## A table of formation energy and effective electron mass for crystals that contain sulfur

Here we have calculated the formation energy and effective electron mass for 8 crystals that contain sulfur, using LDA as the method and SIESTA as the program, and collected the results in a table.

| crystal | structure | formation energy (eV/atom) | electron mass (mₑ) |
|---|---|---|---|
| Zn6Te5S | P31m | −0.327 | 0.11 |
| Zn4TeSe2S | P3m1 | −0.527 | 0.11 |
| Sn4SeS7 | R3m | −0.533 | 0.37 |
| Zn4TeSeS2 | Pm | −0.641 | 0.13 |
| MgPbSeS | P3m1 | −0.821 | 0.41 |
| HfPtS4 | P2/m | −1.122 | 0.44 |
| LiBiSCl2 | Cmcm | −1.355 | 0.41 |
| Ca2MgS3 | P-3m1 | −2.243 | 0.40 |

If we sort the table by formation energy, Zn6Te5S comes out on top with −0.327 eV/atom, and Ca2MgS3 sits at the bottom with −2.243 eV/atom. In most cases, the crystal with the higher formation energy of a pair is also the one whose effective electron mass is smaller, so one property tends to fall as the other rises. We should not expect the rule to hold for every pair. For HfPtS4 and Ca2MgS3, the formation energy values are −1.122 eV/atom and −2.243 eV/atom, so HfPtS4 has the higher one, but the effective electron mass values are 0.44 mₑ and 0.40 mₑ, and the effective electron mass of HfPtS4 is larger. Among the crystals listed, 3 contain tellurium. Their formation energy averages −0.498 eV/atom, compared with −1.215 eV/atom for the others.